Band gap, effective electron mass and effective hole mass calculated for crystals that contain magnesium

For 10 crystals that contain magnesium we calculated the band gap, effective electron mass and effective hole mass with LDA, using SIESTA. The results are collected in the table below. Structural relaxation had been performed separately, using PBEsol, before the properties were calculated. The mean atomic mass given in the table is derived from the composition alone and is not a result of the calculations.

```
crystal          structure  mean atomic mass (u)  band gap (eV)  electron mass (mₑ)  hole mass (mₑ)
MgCd3Te2Se2           P3m1                 96.83            0.3                0.08            0.27
Mg6Zn2Te7Se           Imm2                 78.05            0.4                0.26            0.29
MgZnCdHgS4              P3                 66.37            1.1                0.13            0.36
Mg3Zn3Cd4Hg2S12       P31m                 62.69            1.3                0.14            0.39
MgZnGa4O8            F-43m                 35.47            2.9                0.26            2.18
MgZn2O3             Cmc2_1                 33.84            1.6                0.23            0.77
CaMgS2                Imma                 32.13            2.1                0.26            0.45
CaMgS2               Fd-3m                 32.13            2.5                0.42            0.50
Mg2ZnO3              P-3m1                 27.00            3.2                0.31            1.09
Mg2TiGeO6               R3                 26.51            3.2                1.27            1.53
```

Crystals with a larger effective hole mass generally have a larger band gap as well. This tendency is not without exceptions. MgZnGa4O8 has a larger effective hole mass than Mg2ZnO3 (2.18 mₑ against 1.09 mₑ), yet its band gap is smaller (2.9 eV against 3.2 eV).

Of the crystals considered, MgZnGa4O8 has the largest effective hole mass, at 2.18 mₑ, whereas MgCd3Te2Se2, at 0.27 mₑ, has the smallest. Averaged over the 4 crystals that contain oxygen, the effective hole mass is 1.39 mₑ. For the other crystals the mean is 0.38 mₑ.